For 9 crystals that contain strontium I computed formation energy, density of states near the Fermi level, volume per atom and band gap at the LDA level in GPAW 26.7.0. The table gives the values.

\begin{tabular}{lrrrrr}
\hline
crystal & structure & formation energy (eV/atom) & DOS within 0.2 eV of the Fermi level (states/eV per atom) & volume per atom (Å³) & band gap (eV) \\
\hline
SrCuPbO3 & Imm2 & -1.71 & 0.123 & 14.0 & 0.0 \\
SrAg2Sn2 & I4/mmm & -0.41 & 0.316 & 23.9 & 0.0 \\
Sr2TiNbO6 & P4/mmm & -3.42 & 0.180 & 12.0 & 0.0 \\
SrNiSnH & P4/nmm & -0.52 & 0.348 & 18.1 & 0.0 \\
SrRu2P2 & I4/mmm & -0.97 & 0.323 & 17.3 & 0.0 \\
SrCaCuO3 & Imm2 & -2.43 & 0.114 & 12.8 & 0.0 \\
SrPtGe3 & I4mm & -0.69 & 0.317 & 19.7 & 0.0 \\
SrAg2Si2 & I4/mmm & -0.38 & 0.291 & 19.0 & 0.0 \\
SrTaSeO2 & P4/mmm & -2.36 & 0.305 & 16.5 & 0.0 \\
\hline
\end{tabular}

In most cases I see a higher formation energy go along with a larger volume per atom. SrAg2Sn2 and SrAg2Si2 are an exception. SrAg2Sn2 has the larger volume per atom (23.9 Å³ against 19.0 Å³). Yet its formation energy is lower, at -0.41 eV/atom against -0.38 eV/atom.